Using ABINIT with PBE, we calculated the maximum gap near the Fermi level and substitution energy of 8 point defects in crystals that contain gallium, and the results are collected in the table.

| crystal | crystal structure | defect | max. gap near the Fermi level (eV) | substitution energy (eV) |
|---|---|---|---|---|
| Al5GaN6 | Cm | Ge-doped, cell of 24 atoms | 2.8 | 4.66 |
| Ga2CdO4 | spinel | In-doped, cell of 28 atoms | 1.4 | 0.83 |
| GaN | wurtzite | Mn-doped, +4.5% biaxial strain in the (0001) plane, cell of 36 atoms | 0.5 | 1.42 |
| AlGa4B3N8 | Pmm2 | Cd-doped, cell of 32 atoms | 2.2 | 4.17 |
| GaAlP2 | R3m | Zn-doped, cell of 28 atoms | 1.6 | 1.54 |
| Sc2AlGaO6 | R3 | Zr-doped, cell of 40 atoms | 4.2 | 2.44 |
| GaBP2 | R3m | Zn-doped, +1% biaxial strain in the (0001) plane, cell of 28 atoms | 0.6 | 0.53 |
| GaInP2 | R3m | Si-doped, +1.5% biaxial strain in the (0001) plane, cell of 28 atoms | 0.6 | 1.57 |

Maximum gap near the Fermi level and substitution energy tend to rise together here: where the maximum gap near the Fermi level is larger, the substitution energy is usually higher too. For In-doped Ga2CdO4 (maximum gap near the Fermi level 1.4 eV, substitution energy 0.83 eV) and Si-doped GaInP2 (maximum gap near the Fermi level 0.6 eV, substitution energy 1.57 eV), the tendency fails: the larger maximum gap near the Fermi level belongs to In-doped Ga2CdO4, yet its substitution energy is lower. Values of substitution energy range from 0.53 eV for Zn-doped GaBP2 up to 4.66 eV for Ge-doped Al5GaN6. Averaged over the 4 crystals that contain aluminium, the substitution energy is 3.20 eV. For the rest, it is 1.09 eV. Neutral defects only, with energies for atoms exchanged with the pure elements.